### Ionisation energy, electron affinity, surface energy and band gap of films with (001) faces

We calculated ionisation energy, electron affinity, surface energy and band gap for 8 films with (001) faces with WC. SIESTA 5.4.2 was used for all runs. The results are listed below.

```json
[
  {"crystal": "BaO(001)", "crystal structure": "rock salt", "film": "11.0 Å", "ionisation energy (eV)": 2.439, "electron affinity (eV)": 0.3, "surface energy (J/m²)": 0.5, "band gap (eV)": 2.132},
  {"crystal": "WPbO4(001)", "crystal structure": "I4_1/a", "film": "11.9 Å", "ionisation energy (eV)": 6.978, "electron affinity (eV)": 4.1, "surface energy (J/m²)": 0.3, "band gap (eV)": 2.926},
  {"crystal": "SnO2(001)", "crystal structure": "rutile", "film": "4.8 Å", "ionisation energy (eV)": 6.151, "electron affinity (eV)": 5.9, "surface energy (J/m²)": 2.1, "band gap (eV)": 0.243},
  {"crystal": "CdSb(001)", "crystal structure": "Pbca", "film": "8.5 Å", "ionisation energy (eV)": 4.444, "electron affinity (eV)": 3.8, "surface energy (J/m²)": 0.3, "band gap (eV)": 0.637},
  {"crystal": "CrO2(001)", "crystal structure": "P4_2/mnm", "film": "5.8 Å", "ionisation energy (eV)": 6.096, "electron affinity (eV)": 5.5, "surface energy (J/m²)": 1.5, "band gap (eV)": 0.587},
  {"crystal": "Ta3N5(001)", "crystal structure": "Cmcm", "film": "10.2 Å", "ionisation energy (eV)": 4.597, "electron affinity (eV)": 3.5, "surface energy (J/m²)": 1.9, "band gap (eV)": 1.120},
  {"crystal": "LiAlO2(001)", "crystal structure": "P4_12_12", "film": "9.4 Å", "ionisation energy (eV)": 6.359, "electron affinity (eV)": 2.6, "surface energy (J/m²)": 1.9, "band gap (eV)": 3.749},
  {"crystal": "PbS(001)", "crystal structure": "rock salt", "film": "9.0 Å", "ionisation energy (eV)": 4.467, "electron affinity (eV)": 3.5, "surface energy (J/m²)": 0.4, "band gap (eV)": 0.932}
]
```

The band gap ranges from 0.243 eV for SnO2(001) to 3.749 eV for LiAlO2(001). A larger band gap tends to go with a smaller electron affinity. This is a tendency, not a strict rule. Compare WPbO4(001) with PbS(001). The band gap is 2.926 eV for WPbO4(001) and 0.932 eV for PbS(001). The electron affinity is 4.1 eV for WPbO4(001) and 3.5 eV for PbS(001), so WPbO4(001) has the larger electron affinity despite its larger band gap.